## Formation energy and lattice parameter a of crystals of space group Fm-3m that contain fluorine, calculated values

The following table reports calculated formation energy and lattice parameter a for 9 crystals of space group Fm-3m that contain fluorine. The calculations were made with PBE+U, and VASP was used throughout. The mean atomic mass is not a result of the calculations. It follows directly from the chemical formula.

```
crystal    formation energy (eV/atom)  a (Å)  mean atomic mass (u)
K2MnInF6                        -2.81  8.837                  36.2
Cs2TlFeF6                       -2.75  9.377                  64.0
NaTl2FeF6                       -2.54  8.627                  60.2
RbFeCu2F6                       -1.72  8.981                  38.2
Rb2LiCrF6                       -3.13  8.337                  34.4
K2CrTlF6                        -2.86  9.125                  44.9
KTl2FeF6                        -2.53  9.021                  61.8
K2LiFeF6                        -3.00  8.144                  25.5
Cs2InFeF6                       -2.72  9.311                  55.0
```

Of the crystals in the table, Cs2TlFeF6 has the largest lattice parameter a, at 9.377 Å, and K2LiFeF6 the smallest, at 8.144 Å. Crystals with a larger lattice parameter a tend, on the whole, to have a higher mean atomic mass as well.

An exception is found in RbFeCu2F6 and NaTl2FeF6. The lattice parameter a of RbFeCu2F6 is larger (8.981 Å against 8.627 Å), but its mean atomic mass, at 38.2 u, is lower than that of NaTl2FeF6, at 60.2 u. RbFeCu2F6 and KTl2FeF6 have nearly the same lattice parameter a (8.981 Å and 9.021 Å) but clearly different values of mean atomic mass (38.2 u and 61.8 u).